What follows is a table of 10 point defects in crystals that contain tellurium. The distance to the site's neighbours and change in volume per atom given for each were calculated in UPET 0.3.1 with PET-OMat-S.

| crystal | crystal structure | defect | mean distance to neighbours (Å) | change in volume (%) |
|---|---|---|---|---|
| GeSn3Te4 | Cm | 12.5% As, +1.2% biaxial strain in the (10-10) plane | 3.01 | −3.0 |
| GeTe | R3m | 6.25% Fe | 2.94 | −1.5 |
| CdPbTeSe | R3m | As-doped, +3% biaxial strain in the (0001) plane, cell of 28 atoms | 2.89 | −0.9 |
| SnTe | rock salt | 12.5% S | 3.12 | −0.8 |
| HgTe | zinc blende | 6.25% Sb | 2.77 | −0.2 |
| ZrTe | NiAs type | I-doped, cell of 36 atoms | 3.00 | 0.0 |
| Cd5HgTe3S3 | P3m1 | 16.7% Bi | 2.96 | 0.4 |
| GaFe2AgTe4 | I-42m | Li-doped, cell of 32 atoms | 2.72 | 0.4 |
| ScTe | NiAs type | Bi-doped, cell of 36 atoms | 3.16 | 2.0 |
| Zn2CdTe3 | P3m1 | In-doped, cell of 24 atoms | 2.89 | 2.8 |

Between the distance to the site's neighbours and the change in volume per atom no clear relation can be seen in this table. For GeSn3Te4 with 12.5% As the distance to the site's neighbours is 3.01 Å, for I-doped ZrTe it is 3.00 Å, hardly different. The change in volume per atom of the two, −3.0 % and 0.0 %, differs clearly.